**Data on elemental crystals: elastic constant C44, elastic constant C11, volume per atom and density**

All elastic constant C44, elastic constant C11, volume per atom and density values for the 7 elemental crystals below were calculated in CP2K 2026.2 at the PBE+D3 level.

```
crystal,structure,C44 (GPa),C11 (GPa),volume per atom (Å³),density (g/cm³)
In,I4/mmm,10.54,47,26.7,7.1
In,bcc,9.66,36,27.1,7.0
Te,P3_121,38.79,47,33.4,6.3
Te,P3_221,43.31,52,33.4,6.3
Se,P3_121,26.57,24,25.7,5.1
Ge,diamond,53.96,103,23.7,5.1
Ca,bcc,10.78,17,44.2,1.5
```

In general, a higher elastic constant C11 goes along with a higher elastic constant C44 in this set. In (I4/mmm) and Se go against this: In (I4/mmm) has the higher elastic constant C11 of the two (47 GPa against 24 GPa), yet its elastic constant C44 is lower (10.54 GPa against 26.57 GPa). At one end of the range stands Ge, whose elastic constant C11 of 103 GPa is the highest in the table, and at the other end Ca, with 17 GPa.